# Crystals that contain ruthenium: maximum atomic spin moment, density of states near the Fermi level and degree of spin polarisation near the Fermi level

The table below gives the maximum atomic spin moment, density of states near the Fermi level and degree of spin polarisation near the Fermi level of 9 crystals that contain ruthenium, calculated with optB86b-vdW in VASP. Before these calculations, all structures were relaxed with PBEsol.

| crystal | max. spin moment of an atom (μB) | DOS within 0.2 eV of the Fermi level (states/eV per atom) | degree of spin polarisation (%) |
|---|---|---|---|
| RuRe (CsCl type) | 0.24 | 1.8 | 5.53 |
| Ru4SiGe (P-6m2) | 0.39 | 1.4 | 18.35 |
| Sr2NbRuO6 (I4/m) | 0.74 | 0.3 | 72.59 |
| Co2NiRu3 (P-3m1) | 0.89 | 1.3 | 3.67 |
| CoRu2 (fluorite) | 0.93 | 1.5 | 15.90 |
| SrCaRu2O6 (I-42m) | 1.10 | 0.6 | 20.63 |
| Sr2RuSnO6 (I4/m) | 1.38 | 0.5 | 99.63 |
| Sr2HfRuO6 (I4/m) | 1.38 | 0.3 | 92.85 |
| Sr2ZrRuO6 (I4/m) | 1.39 | 0.3 | 92.12 |

As a rule, the density of states near the Fermi level is lower where the degree of spin polarisation near the Fermi level is higher, though the trend is not strict. One exception is CoRu2. Its degree of spin polarisation near the Fermi level of 15.90 % is higher than the 3.67 % of Co2NiRu3, but its density of states near the Fermi level, 1.5 states/eV per atom, is higher than that of Co2NiRu3, 1.3 states/eV per atom. Sr2RuSnO6 and Sr2NbRuO6 likewise depart from the pattern. The degree of spin polarisation near the Fermi level is higher for Sr2RuSnO6 (99.63 %) than for Sr2NbRuO6 (72.59 %), whereas the density of states near the Fermi level is higher for Sr2RuSnO6 (0.5 states/eV per atom) than for Sr2NbRuO6 (0.3 states/eV per atom). The mean degree of spin polarisation near the Fermi level is 75.56 % among the 5 crystals that contain oxygen and 10.86 % among those that do not.